# Calculated maximum zone-centre phonon frequency without LO shift and density of crystals that contain magnesium

Using GPAW 26.7.0 with PBE, the maximum zone-centre phonon frequency without LO shift and density were calculated for each of 9 crystals that contain magnesium, and the table records the results.

```json
[
  {"crystal": "SrMgBr4", "structure": "R-3m", "max. phonon at Γ, no LO shift (cm⁻¹)": 252, "density (g/cm³)": 3.88},
  {"crystal": "Mg2Pb", "structure": "antifluorite", "max. phonon at Γ, no LO shift (cm⁻¹)": 197, "density (g/cm³)": 5.17},
  {"crystal": "MgSc2C2", "structure": "P-6m2", "max. phonon at Γ, no LO shift (cm⁻¹)": 578, "density (g/cm³)": 2.92},
  {"crystal": "MgHfO3", "structure": "P4mm", "max. phonon at Γ, no LO shift (cm⁻¹)": 638, "density (g/cm³)": 5.91},
  {"crystal": "Mg2TaAlO6", "structure": "P4/mmm", "max. phonon at Γ, no LO shift (cm⁻¹)": 822, "density (g/cm³)": 5.10},
  {"crystal": "Mg2ZnO3", "structure": "P-3m1", "max. phonon at Γ, no LO shift (cm⁻¹)": 598, "density (g/cm³)": 4.58},
  {"crystal": "Mg2AsCl", "structure": "P3m1", "max. phonon at Γ, no LO shift (cm⁻¹)": 327, "density (g/cm³)": 2.80},
  {"crystal": "Mg2CuGe", "structure": "F-43m", "max. phonon at Γ, no LO shift (cm⁻¹)": 265, "density (g/cm³)": 4.35},
  {"crystal": "Mg3P2", "structure": "Pn-3m", "max. phonon at Γ, no LO shift (cm⁻¹)": 377, "density (g/cm³)": 2.05}
]
```

The density was highest for MgHfO3 and lowest for Mg3P2, with values of 5.91 g/cm³ and 2.05 g/cm³. We found no clear connection between density and maximum zone-centre phonon frequency without LO shift among these crystals. Although their densities were close (5.17 g/cm³ for Mg2Pb, 5.10 g/cm³ for Mg2TaAlO6), the maximum zone-centre phonon frequencies without LO shift differed clearly: 197 cm⁻¹ against 822 cm⁻¹. Averaged over the 3 crystals that contain oxygen, the density was 5.20 g/cm³. The remaining crystals averaged 3.53 g/cm³.